Below are 9 crystals of space group Pm-3m. The static permittivity and band gap shown for them are PBE results from VASP. The mean atomic mass needs no calculation of this kind. You can read it off the formula. With PBE, the calculated band gaps usually come out smaller than measured.

| crystal | mean atomic mass (u) | static relative permittivity | band gap (eV) |
|---|---|---|---|
| Ba3SrS4 | 78.48 | 16.73 | 2.22 |
| Ag4BrCl3 | 77.22 | 17.97 | 0.70 |
| NaLi3H4 | 5.98 | 26.81 | 3.47 |
| Sr3CaF8 | 37.91 | 8.12 | 6.71 |
| CeHf3O8 | 66.97 | 45.73 | 2.05 |
| Li8SeS3 | 19.22 | 7.90 | 3.09 |
| CaMg3F8 | 22.08 | 13.19 | 6.09 |
| Rb8Se3S | 79.39 | 6.53 | 1.81 |
| Sr3PbF8 | 51.84 | 11.27 | 5.24 |

CeHf3O8 has the highest static permittivity here, 45.73. Rb8Se3S has the lowest, 6.53. Now compare the static permittivity with the band gap. In this table there is no clear relation between them.